Log entry: change in volume per atom and distance to the site's neighbours of point defects in crystals that contain gold

The table holds 13 point defects in crystals that contain gold with their change in volume per atom and distance to the site's neighbours, all calculated with MACE-MPA-0 using MACE 0.3.16.

```
crystal     crystal structure                      defect  change in volume (%)  mean distance to neighbours (Å)
Cu5Au2Pd               P4/mmm  Li-doped, cell of 32 atoms                 -1.12                             2.67
Sc2Au2GeSn              P-4m2  Mn-doped, cell of 24 atoms                 -0.86                             2.68
Li2GaAu                 F-43m  Al-doped, cell of 32 atoms                 -0.14                             2.69
MnAu                CsCl type  Cu-doped, cell of 32 atoms                 -0.45                             2.78
AuPt7                   Fm-3m                    3.57% Pd                 -0.09                             2.82
Na4MgAu                  I422  Cd-doped, cell of 24 atoms                 -0.37                             2.85
Au2Bi             cubic Laves                    6.25% Cd                  0.61                             2.86
Li2CdAu               Heusler                      25% Hg                  2.53                             2.86
CuAu7                   Fm-3m                    14.3% Ni                 -5.45                             2.86
RbIn6Au4                P-6m2                      25% Cu                 -2.96                             2.87
LuInAu2               Heusler                      25% Al                 -1.88                             2.87
In2AuSn2                 C222  Li-doped, cell of 30 atoms                 -0.32                             2.88
Au5Sn                     R32  In-doped, cell of 24 atoms                 -0.45                             2.98
```

Li2CdAu with 25% Hg has the largest change in volume per atom in the table (2.53 %), and CuAu7 with 14.3% Ni has the smallest change in volume per atom (-5.45 %). Sorting by the distance to the site's neighbours does not bring the change in volume per atom into any recognisable order. For Li2CdAu with 25% Hg and LuInAu2 with 25% Al the distance to the site's neighbours is almost the same (2.86 Å, 2.87 Å). The change in volume per atom is not: 2.53 % for Li2CdAu with 25% Hg, -1.88 % for LuInAu2 with 25% Al.